For 10 crystals of three elements, the effective hole mass and minimum direct gap were calculated in GPAW with rSCAN. The results are tabulated here. Before these calculations, each structure was relaxed with rev-vdW-DF2. Mean atomic mass is taken from the formula, not from the calculations.

```
crystal	structure	hole mass (mₑ)	mean atomic mass (u)	minimum direct gap (eV)
Ge2PBr	Pmn2_1	0.43	64.0	1.38
Sc2Ge2Te5	P-3m1	0.44	97.0	0.75
MoTeSe	P-6m2	1.00	100.8	0.56
B6PN5	R32	0.48	13.8	2.28
AlSbO3	P4mm	0.45	39.3	2.34
Ge3I4Br2	P-3m1	1.38	98.4	1.48
SiSnC2	P-6m2	0.62	42.7	0.83
Ge3SnS4	Pm	0.45	58.1	1.39
Ge3SnSe4	Pm	0.35	81.6	1.02
Ge4Se3S	Pm	0.56	69.9	1.18
```

Of all entries, Ge3I4Br2 shows the largest effective hole mass (1.38 mₑ) and Ge3SnSe4 the smallest effective hole mass (0.35 mₑ). No trend links the effective hole mass to the mean atomic mass among the listed crystals.